For 7 crystals of space group P3m1 I computed the minimum direct gaps using HSE06@PBE as implemented in GPAW. The values are collected below. The geometries come from an earlier relaxation with PBEsol. The mean atomic mass is not a result of the calculations. It follows directly from the formula.

| crystal | mean atomic mass (u) | minimum direct gap (eV) |
|---|---|---|
| MgZnCd2Te4 | 103.11 | 1.8 |
| YGaN2 | 46.66 | 2.2 |
| SiGeSn2O8 | 38.84 | 3.7 |
| Mg3TeSeS | 51.92 | 2.2 |
| Zn2PI | 72.16 | 1.8 |
| Al3GaB2N6 | 21.36 | 5.0 |
| Hf2Si3C5 | 50.13 | 2.1 |

As a rule, a higher mean atomic mass goes with a smaller minimum direct gap in this table. An exception I find is Mg3TeSeS, whose mean atomic mass (51.92 u) is higher than that of Hf2Si3C5 (50.13 u) while its minimum direct gap (2.2 eV) is larger than that of Hf2Si3C5 (2.1 eV).